# Band gaps across a set of crystals that contain aluminium

The table below gives the band gaps of 8 crystals that contain aluminium, calculated with revPBE in GPAW. Keep in mind that the structures were not relaxed with the same method: the relaxation was done with PBEsol. Unlike the other columns, the mean atomic mass needs no calculation, since the formula alone fixes it.

| crystal | mean atomic mass (u) | band gap (eV) |
|---|---|---|
| Li3Al2GaO6 (C2/m) | 20 | 5.326 |
| Al3GaO6 (Cm) | 25 | 3.884 |
| MnAl6 (Cmcm) | 31 | 0.000 |
| Al4GaIn3O12 (R3) | 36 | 2.872 |
| Mg2Mn3AlSe8 (R-3m) | 62 | 0.000 |
| AlNiRu2 (Heusler) | 72 | 0.000 |
| AlGaSbAs (Pmm2) | 73 | 0.273 |
| AlPt (P4/mmm) | 111 | 0.000 |

As a rule, the crystals with a higher mean atomic mass have a smaller band gap, though the rule is not strict. A counterexample is AlGaSbAs, which has a higher mean atomic mass than MnAl6 (73 u against 31 u) and still a band gap that is larger (0.273 eV against 0.000 eV).

Keep in mind that such calculations say nothing about whether every one of these crystals can actually be made, and some are known only on paper.